This table holds calculated values of the distance to the site's neighbours and change in volume per atom for 17 point defects in crystals that contain cobalt. The calculations were done in MACE 0.3.16 at the MACE-MPA-0 level.

| crystal | crystal structure | defect | mean distance to neighbours (Å) | change in volume (%) |
|---|---|---|---|---|
| CoSi2 | fluorite | Cu-doped, cell of 24 atoms | 2.42 | 1.42 |
| MnCoP | Pnma | 25% S | 2.39 | 0.53 |
| CoRh | WC type | 12.5% Pd | 2.70 | 1.97 |
| YCo2B2 | I4/mmm | Mn-doped, cell of 25 atoms | 2.02 | 0.43 |
| Mn2GaCo | F-43m | Ge-doped, cell of 32 atoms | 2.48 | -0.21 |
| YGa5Co | P4/mmm | Ni-doped, cell of 28 atoms | 2.51 | 0.23 |
| Co3S4 | Fd-3m | 8.33% Ni | 2.17 | 0.57 |
| YCo5 | P6/mmm | 10% Ni | 2.44 | -0.10 |
| AlCo | P2_13 | 6.25% Si | 2.60 | -0.74 |
| Al2Co3Ir3 | P-6m2 | 11.1% Ni | 2.65 | -0.03 |
| Co2Cu3 | R-3m | 12.5% Ni | 2.53 | -0.06 |
| TiCo | CsCl type | Mg-doped, cell of 32 atoms | 2.67 | -0.24 |
| Zn11Co2 | I-43m | Ga-doped, cell of 26 atoms | 2.76 | 0.38 |
| Co3Ni3Pt2 | P4mm | 8.33% Zn | 2.63 | 0.60 |
| FeCo2Si | Heusler | 25% Ge | 2.48 | 1.65 |
| Co2Ni2Ru | R-3m | 12.5% Mn | 2.58 | 0.94 |
| CoCu | R-3m | 12.5% Al | 2.54 | 0.81 |

The change in volume per atom does not follow the distance to the site's neighbours in any clear way across this table. If we separate out the 3 crystals that contain yttrium, their distance to the site's neighbours averages 2.32 Å. For the rest, the average is 2.54 Å. Ga-doped Zn11Co2 has the largest distance to the site's neighbours of the table, 2.76 Å. At the other end is Mn-doped YCo2B2, with 2.02 Å.